**Computed ionisation energy, minimum direct gap and electron affinity for a set of films with (11-20) faces**

The table lists the ionisation energy, minimum direct gap and electron affinity of 8 films with (11-20) faces, which I calculated with HSE06@PBE in GPAW. The calculations start from structures previously relaxed with PBEsol.

| crystal | crystal structure | film | ionisation energy (eV) | minimum direct gap (eV) | electron affinity (eV) |
|---|---|---|---|---|---|
| Al2SbP(11-20) | P3m1 | 8.2 Å | 5.41 | 1.8 | 3.585 |
| B2PN(11-20) | – | 7 Å, P at the surface | 5.41 | 1.7 | 4.433 |
| Zn2HgTe3(11-20) | P3m1 | 6.6 Å | 5.56 | 2.1 | 3.445 |
| AlN(11-20) | P6_3/mmc | 6.6 Å | 5.72 | 3.2 | 2.499 |
| Mg3Te2S(11-20) | P3m1 | 6.5 Å | 6.15 | 3.2 | 2.967 |
| ZnCd3Se4(11-20) | P3m1 | 8.4 Å | 6.43 | 2.5 | 3.925 |
| MgZnSe2(11-20) | – | 10 Å, Se at the surface | 6.61 | 3.3 | 3.345 |
| NaLiCl2(11-20) | R-3m | 7.5 Å | 7.57 | 6.1 | 1.510 |

NaLiCl2(11-20) has the largest minimum direct gap in the table (6.1 eV), and B2PN(11-20) has the smallest minimum direct gap (1.7 eV). As a tendency, I see a larger minimum direct gap in the crystals whose ionisation energy is higher. One exception is ZnCd3Se4(11-20): its ionisation energy is higher than that of AlN(11-20) (6.43 eV against 5.72 eV), yet its minimum direct gap is smaller (2.5 eV against 3.2 eV).